# Crystals of space group P6/mmm that contain germanium: density and lattice parameter a

Here are 10 crystals of space group P6/mmm that contain germanium. We calculated their density and lattice parameter a with LDA, using VASP. Everything is calculated except the mean atomic mass. That one you read off the formula.

\begin{tabular}{lrrr}
\hline
crystal & mean atomic mass (u) & density (g/cm³) & a (Å) \\
\hline
CaGe2 & 61.8 & 4.7 & 4.3144 \\
SrGe2 & 77.6 & 5.4 & 4.3749 \\
YGe2 & 78.1 & 6.4 & 4.3046 \\
LaGe2 & 94.7 & 6.9 & 4.3599 \\
LaEuGe4 & 96.9 & 7.3 & 4.3185 \\
EuGe2 & 99.1 & 7.7 & 4.2811 \\
NiGe & 65.7 & 8.1 & 4.9029 \\
TiCo6Ge6 & 64.4 & 8.7 & 4.9249 \\
ZrCo6Ge6 & 67.7 & 9.0 & 4.9540 \\
TaCo6Ge6 & 74.6 & 10.1 & 4.9246 \\
\hline
\end{tabular}

Which crystal has the largest lattice parameter a? That's ZrCo6Ge6, at 4.9540 Å. The smallest belongs to EuGe2, at 4.2811 Å. Now compare the lattice parameter a with the density. A larger lattice parameter a mostly comes with a higher density.

But look at SrGe2 and EuGe2. SrGe2 has the larger lattice parameter a, 4.3749 Å against 4.2811 Å. Yet its density is lower: 5.4 g/cm³ against 7.7 g/cm³. Now group them. Crystals that contain cobalt: 3 of them, mean lattice parameter a 4.9345 Å. All the others: mean lattice parameter a 4.4080 Å.